## Density, density of states at the Fermi level and Fermi velocity computed for elemental crystals

Below are calculated values of the density, density of states at the Fermi level and Fermi velocity for 6 elemental crystals, obtained with LDA in Quantum ESPRESSO.

```
crystal  structure  density (g/cm³)  DOS at the Fermi level (states/eV per atom)  mean Fermi velocity (×10⁵ m/s)
Cu             fcc            9.702                                          0.3                            11.1
Ni        P6_3/mmc            9.713                                          1.8                             2.2
Ru             fcc           12.776                                          1.0                             7.1
Ag             fcc           11.170                                          0.3                            14.3
Cu        P6_3/mmc            9.738                                          0.3                             9.9
Ti             fcc            4.954                                          1.6                             3.8
```

The density of states at the Fermi level and the Fermi velocity broadly move in opposite directions: a higher density of states at the Fermi level usually comes with a lower Fermi velocity. Of all the crystals listed, Ag has the highest Fermi velocity (14.3 ×10⁵ m/s) and Ni the lowest (2.2 ×10⁵ m/s).